## Density of states near the Fermi level, net spin moment per atom and mean nearest-neighbour distance of films with (110) faces that contain silver

Here you will find 10 films with (110) faces that contain silver, each with its density of states near the Fermi level, net spin moment per atom and mean nearest-neighbour distance as calculated in VASP 6.6.1 at the PBEsol level.

```
crystal       crystal structure                    film  DOS within 0.2 eV of the Fermi level (states/eV per atom)  net moment per atom (μB)  mean nearest-neighbour distance (Å)
TiAg2Au(110)             P4/mmm                   4.8 Å                                                        0.8                     0.351                               2.7803
CoCuAg2(110)               P4mm                   7.7 Å                                                        0.8                     0.404                               2.4821
Al2CoAg(110)               P4mm                   4.5 Å                                                        0.8                     0.000                               2.4427
CoAg(110)                P4/nmm                   3.9 Å                                                        0.9                     0.925                               2.4446
CoAg2Sn(110)              F-43m                   6.7 Å                                                        1.0                     0.260                               2.6870
Co2Ag(110)               I4/mmm                   3.8 Å                                                        1.2                     1.254                               2.3773
Ti2ZnAg(110)             P4/mmm                   4.0 Å                                                        1.3                     0.541                               2.6722
LiNi2Ag(110)                  –  8 Å, Li at the surface                                                        1.3                     0.162                               2.4752
NiAg(110)                     –  8 Å, Ag at the surface                                                        1.4                     0.189                               2.5619
Ni2CuAg(110)                  –  8 Å, Cu at the surface                                                        1.5                     0.177                               2.4505
```

Sorting the crystals by density of states near the Fermi level does not bring any clear order into the mean nearest-neighbour distance. The mean nearest-neighbour distance ranges from 2.3773 Å for Co2Ag(110) up to 2.7803 Å for TiAg2Au(110).